### Calculated lattice parameter c, Young's modulus, elastic constant C13 and longitudinal speed of sound of crystals with the wurtzite structure

The table covers 10 crystals with the wurtzite structure. Each row gives the lattice parameter c, Young's modulus, elastic constant C13 and longitudinal speed of sound as calculated with PET-OMat-S+D3(BJ) in UPET 0.3.1.

| crystal | c (Å) | Young's modulus (GPa) | C13 (GPa) | longitudinal speed of sound (km/s) |
|---|---|---|---|---|
| ZnO | 5.27 | 117.74 | 100.3 | 5.9 |
| MgO | 5.04 | 112.20 | 96.5 | 7.8 |
| AlN | 4.97 | 306.26 | 91.6 | 10.5 |
| GaN | 5.21 | 283.79 | 74.1 | 7.4 |
| InP | 6.82 | 80.19 | 32.9 | 4.7 |
| BN | 4.20 | 866.45 | 32.0 | 16.0 |
| CdTe | 7.55 | 33.33 | 27.9 | 3.1 |
| InAs | 7.09 | 63.99 | 27.7 | 3.9 |
| HgTe | 7.59 | 35.17 | 27.3 | 2.7 |
| ZnTe | 7.06 | 53.94 | 26.4 | 3.7 |

Of all entries, BN has the highest Young's modulus (866.45 GPa), while the Young's modulus of CdTe is lowest (33.33 GPa). There is a tendency for the Young's modulus to be higher where the longitudinal speed of sound is higher.

MgO has a higher longitudinal speed of sound than ZnO (7.8 km/s vs. 5.9 km/s), yet the Young's modulus of MgO is lower: 112.20 GPa vs. 117.74 GPa. Replacing one element by the next one down its group decreases the Young's modulus at each step: BN 866.45 GPa, AlN 306.26 GPa, GaN 283.79 GPa.